Elastic constant C33, lattice parameter a, effective electron mass and shear modulus across crystals of space group I-42m

For 7 crystals of space group I-42m, we calculated the elastic constant C33, lattice parameter a, effective electron mass and shear modulus. The calculations used HISS and were carried out in the unnamed code.

```
crystal,C33 (GPa),a (Å),electron mass (mₑ),shear modulus (GPa)
Zn2AlAuTe4,76.62,6.17,0.12,25
Zn2AlAgTe4,69.91,6.22,0.14,23
NaZn2AlTe4,52.07,6.42,0.16,15
Mg2GaAgTe4,55.09,6.42,0.17,16
MgCu2SiSe4,81.09,5.68,0.19,27
MgAg2SiSe4,70.05,5.76,0.19,17
Mg2AlAgSe4,66.08,5.99,0.20,19
```

Look down the table, and a pattern appears. A higher shear modulus generally goes with a higher elastic constant C33. Zn2AlAgTe4 and MgAg2SiSe4 break the pattern. The shear modulus of Zn2AlAgTe4, 23 GPa, is higher than the 17 GPa of MgAg2SiSe4. Even so, its elastic constant C33 is lower: 69.91 GPa against 70.05 GPa. The shear modulus spans a range from 15 GPa for NaZn2AlTe4 to 27 GPa for MgCu2SiSe4.